The following table contains calculated values of defect formation energy and maximum shift of a host atom for 15 cadmium vacancies. The calculations were carried out in VASP with PBEsol.

| crystal | crystal structure | defect | defect formation energy (eV) | max. shift of a host atom (Å) |
|---|---|---|---|---|
| ScInCdO4 | R3m | Cd vacancy, cell of 27 atoms | 5.335 | 0.141 |
| Rb2CdCl4 | I4/mmm | Cd vacancy, cell of 34 atoms | 5.278 | 0.210 |
| Cd3HgS4 | P3m1 | Cd vacancy (site 2 of 3), cell of 31 atoms | 3.893 | 0.169 |
| ZnCd2SeS2 | P3m1 | Cd vacancy (site 1 of 4), cell of 35 atoms | 3.664 | 0.192 |
| Cd2SeS | P3m1 | Cd vacancy (site 3 of 6), cell of 35 atoms | 3.445 | 0.256 |
| CdHgSeS | R3m | Cd vacancy, cell of 27 atoms | 3.160 | 0.296 |
| CdO | Imm2 | Cd vacancy, −1% biaxial strain in the (110) plane, cell of 31 atoms | 3.052 | 0.225 |
| Be3Cd3SeS5 | P3m1 | Cd vacancy (site 2 of 3), cell of 35 atoms | 3.033 | 0.298 |
| CdHgTeS | P3m1 | Cd vacancy, +0.8% biaxial strain in the (0001) plane, cell of 35 atoms | 2.142 | 0.423 |
| Lu4CdNi | F-43m | Cd vacancy, cell of 23 atoms | 1.968 | 0.044 |
| Na5Cd2As3 | I4/mmm | Cd vacancy, cell of 29 atoms | 1.573 | 0.499 |
| CdPbTe2 | R-3m | Cd vacancy, cell of 27 atoms | 1.276 | 0.077 |
| Cd2PI | P3m1 | Cd vacancy (4-fold site), cell of 35 atoms | 0.915 | 0.294 |
| Cd2AsI | R3m | Cd vacancy (4-fold site), cell of 27 atoms | 0.854 | 0.200 |
| CaCd3 | Cu3Au type | Cd vacancy, cell of 31 atoms | 0.627 | 0.205 |

The defect formation energy ranges from 0.627 eV for the Cd vacancy in CaCd3 to 5.335 eV for the Cd vacancy in ScInCdO4. The defect formation energy does not follow the maximum shift of a host atom in any clear way for the crystals listed here. The Cd vacancy in Be3Cd3SeS5 and the Cd vacancy in Cd2PI have nearly the same maximum shift of a host atom, 0.298 Å and 0.294 Å, but clearly different values of defect formation energy: 3.033 eV for the Cd vacancy in Be3Cd3SeS5 and 0.915 eV for the Cd vacancy in Cd2PI. The defect energies are given for neutral defects, with atoms exchanged with the pure elements.